Calculations with optB88-vdW in SIESTA gave the mean nearest-neighbour distance, formation energy and density of 12 crystals of space group Immm. The table shows the results. The mean atomic mass comes from the chemical formula, not from the calculations.

```
crystal    mean nearest-neighbour distance (Å)  formation energy (eV/atom)  density (g/cm³)  mean atomic mass (u)
Ti2TaNbO8                                2.004                     -3.2659              6.1                    41
TiTa2NbO8                                2.026                     -3.0301              7.5                    53
TiNbV2O8                                 1.964                     -2.9304              4.8                    31
TiNbMo2O8                                1.991                     -2.6398              5.6                    38
Ca2CuO3                                  2.065                     -2.5449              4.2                    32
Cs5Br2Cl3                                3.478                     -2.3573              3.5                    93
Rb5Br2Cl3                                3.311                     -2.2859              3.0                    69
K5Br2Cl3                                 3.159                     -2.2716              2.3                    46
Na5Br2Cl3                                2.847                     -2.0630              2.6                    38
Ti2NbN3                                  2.131                     -1.9256              6.3                    38
Sr3As2                                   3.111                     -1.2149              3.5                    83
CdAg2                                    2.963                     -0.0564              9.6                   109
```

The mean nearest-neighbour distance and the mean atomic mass tend to rise together. A larger mean nearest-neighbour distance usually goes with a higher mean atomic mass. Rb5Br2Cl3 and CdAg2 break the pattern. The mean nearest-neighbour distance is 3.311 Å for Rb5Br2Cl3 and 2.963 Å for CdAg2. The mean atomic mass is 69 u for Rb5Br2Cl3 and 109 u for CdAg2, so that of Rb5Br2Cl3 is lower. With 3.159 Å and 3.111 Å, K5Br2Cl3 and Sr3As2 hardly differ in mean nearest-neighbour distance. In mean atomic mass they clearly do, with 46 u and 83 u. Cs5Br2Cl3 has the largest mean nearest-neighbour distance in the table, 3.478 Å. TiNbV2O8 has the smallest, 1.964 Å.